Calculations with mBJ in VASP 6.6.1 gave the minimum direct gaps of 9 crystals of space group I4_1/amd. The table shows the results. A separate relaxation with r2SCAN gave the crystal structures used here. The mean atomic mass comes from the chemical formula, not from the calculations.

\begin{tabular}{lrr}
\hline
crystal & mean atomic mass (u) & minimum direct gap (eV) \\
\hline
LiAlO2 & 16.5 & 8.226 \\
HfO2 & 70.2 & 6.400 \\
ScPO4 & 23.3 & 5.885 \\
LiGaO2 & 27.2 & 5.833 \\
LiInO2 & 38.4 & 4.353 \\
LuVO4 & 48.3 & 3.902 \\
MgHfN2 & 57.7 & 2.008 \\
BaCu2O2 & 59.3 & 1.620 \\
Cu2PbO2 & 73.3 & 1.045 \\
\hline
\end{tabular}

The mean atomic mass tends to fall as the minimum direct gap rises. When the minimum direct gap is larger, the mean atomic mass is mostly lower. HfO2 and LiInO2 go against this trend. HfO2 has the larger minimum direct gap of the two, 6.400 eV against 4.353 eV. Yet its mean atomic mass is higher: 70.2 u against 38.4 u. In this table, the minimum direct gap of LiAlO2 is the largest, at 8.226 eV. That of Cu2PbO2 is the smallest, at 1.045 eV. We can split the table in two. The 3 crystals that contain lithium average 6.137 eV in minimum direct gap. The others average 3.477 eV. The series LiAlO2 8.226 eV, LiGaO2 5.833 eV, LiInO2 4.353 eV changes one element down a group. Its minimum direct gap goes down at each step.